Calculations with PBEsol in Quantum ESPRESSO 7.5 were carried out for 8 crystals that contain potassium, and the resulting mean nearest-neighbour distance, minimum direct gap and density are collected in the table.

```
crystal            mean nearest-neighbour distance (Å)  minimum direct gap (eV)  density (g/cm³)
KSbF6 (P4_2/mcm)                                1.9989                      5.0             3.36
K3ScCl6 (Fm-3m)                                 2.7639                      4.1             2.04
K2SnCl6 (P4/mnc)                                2.6242                      2.7             2.75
KNO2 (Cm)                                       1.6384                      2.6             1.93
K2AgSbBr6 (Fm-3m)                               2.9659                      1.8             3.92
KNaMg2As2 (P4mm)                                2.8861                      1.0             2.92
K4HgAs2 (R-3m)                                  2.9684                      0.8             3.26
K2NaAs (P6_3/mmc)                               3.2510                      0.2             2.30
```

A larger minimum direct gap mostly goes together with a smaller mean nearest-neighbour distance in this table. Exceptions exist, such as K3ScCl6 compared with KNO2. The minimum direct gap of K3ScCl6 (4.1 eV) is larger than that of KNO2 (2.6 eV), but its mean nearest-neighbour distance (2.7639 Å) is larger than 1.6384 Å. Of the crystals listed, 3 contain arsenic. Their mean minimum direct gap is 0.7 eV, against 3.2 eV for the remainder. In terms of minimum direct gap, KSbF6 comes out on top with 5.0 eV, and K2NaAs at the bottom with 0.2 eV.